## Longitudinal speed of sound, bulk modulus, density and lattice parameter a of crystals of the Cu3Au type

Calculated longitudinal speed of sound, bulk modulus, density and lattice parameter a of 15 crystals of the Cu3Au type are given below. Method: PET-OMAD-S. Program: UPET.

```
crystal  longitudinal speed of sound (km/s)  bulk modulus (GPa)  density (g/cm³)  a (Å)
Mn3Fe                                  7.05                 280             8.96  3.445
Rh3Ru                                  6.52                 288            12.66  3.774
PdRh3                                  5.94                 267            12.55  3.801
Ni3Ge                                  5.93                 208             9.45  3.523
Cu3Pd                                  4.87                 165            10.10  3.655
CuPd3                                  4.61                 180            11.51  3.808
AgPd3                                  4.27                 158            11.82  3.915
Ag3Pd                                  4.08                 130            11.14  4.003
ZnPt3                                  4.06                 214            18.60  3.873
AuPd3                                  4.00                 173            14.17  3.925
Ag3Pt                                  3.88                 145            13.40  4.005
LaIn3                                  3.50                  58             7.72  4.701
LiIn3                                  3.00                  40             6.52  4.473
LaHg3                                  2.36                  48            12.03  4.675
AlPb3                                  2.36                  43             9.76  4.797
```

With only one element changing down its group, the longitudinal speed of sound drops at each step (CuPd3 4.61 km/s, AgPd3 4.27 km/s, AuPd3 4.00 km/s). Crystals with a higher longitudinal speed of sound mostly have a smaller lattice parameter a. Compare Rh3Ru and Ni3Ge: longitudinal speed of sound 6.52 km/s against 5.93 km/s, lattice parameter a 3.774 Å against 3.523 Å. Here the higher longitudinal speed of sound comes with a lattice parameter a that is larger.